For 11 films with (010) faces, the table gives the electron affinity, ionisation energy, mean nearest-neighbour distance and band gap that the unnamed code yields at the r2SCAN+D3(BJ) level.

```
crystal          crystal structure                    film  electron affinity (eV)  ionisation energy (eV)  mean nearest-neighbour distance (Å)  band gap (eV)
Si6P2N4O3(010)                   –   8 Å, P at the surface                     3.7                   5.686                               1.6984            1.9
Si6Sb2N4O3(010)                  –  8 Å, Sb at the surface                     2.7                   4.401                               1.7486            1.7
Nb2O5(010)                    Pmmn                   6.4 Å                     3.8                   6.085                               1.8639            2.3
ScTaO4(010)                   P2/c                   5.7 Å                     3.0                   7.563                               1.9118            4.6
YTaO4(010)                    P2/c                  11.1 Å                     3.2                   7.886                               1.9530            4.7
Lu3InN4(010)                  C2/m                   6.7 Å                     2.9                   3.784                               2.1686            0.9
AlGa2P3(010)                  Imm2                  11.7 Å                     4.3                   5.739                               2.3302            1.4
Ag2GeTeS2(010)                Imm2                  11.9 Å                     4.6                   5.105                               2.3637            0.5
In5AsP3N(010)                 Imm2                   8.2 Å                     4.5                   5.080                               2.4181            0.6
BaSe2(010)                    C2/c                  12.0 Å                     3.2                   4.145                               2.6857            0.9
KNa2Cl3(010)                  Immm                  11.8 Å                     0.9                   6.693                               2.8293            5.8
```

Crystals with a larger band gap mostly have a higher ionisation energy as well. One exception involves Lu3InN4(010) and Ag2GeTeS2(010). The band gap of Lu3InN4(010) is larger (0.9 eV against 0.5 eV), but its ionisation energy is lower (3.784 eV against 5.105 eV).